# Mean nearest-neighbour distance, electron affinity and band gap in sheets that contain selenium, calculated values

The mean nearest-neighbour distance, electron affinity and band gap of 8 sheets that contain selenium are given below. Each value is a calculated result. The calculations used PBE in Quantum ESPRESSO 7.5.

| crystal | mean nearest-neighbour distance (Å) | electron affinity (eV) | band gap (eV) |
|---|---|---|---|
| Zr2TiSe6 | 2.6177 | 5.26 | 0.2 |
| BiSb3Se6 | 2.6515 | 4.99 | 0.6 |
| SbAsTe2Se | 2.9077 | 4.27 | 0.7 |
| PtSnSe4 | 2.5694 | 4.63 | 0.9 |
| Ge2TeSe | 2.6158 | 3.38 | 1.0 |
| PtSe2 | 2.5271 | 4.34 | 1.4 |
| Mo3Se2S4 | 2.4408 | 4.11 | 1.6 |
| As4SeS5 | 2.3036 | 3.75 | 2.2 |

The mean nearest-neighbour distance mostly falls as the band gap grows. A few crystals may break this pattern. An exception: SbAsTe2Se has a band gap of 0.7 eV, above the 0.2 eV of Zr2TiSe6. Its mean nearest-neighbour distance, 2.9077 Å, is larger than the 2.6177 Å of Zr2TiSe6. Of all crystals here, As4SeS5 has the largest band gap. Its value is 2.2 eV. The smallest band gap is that of Zr2TiSe6, at 0.2 eV.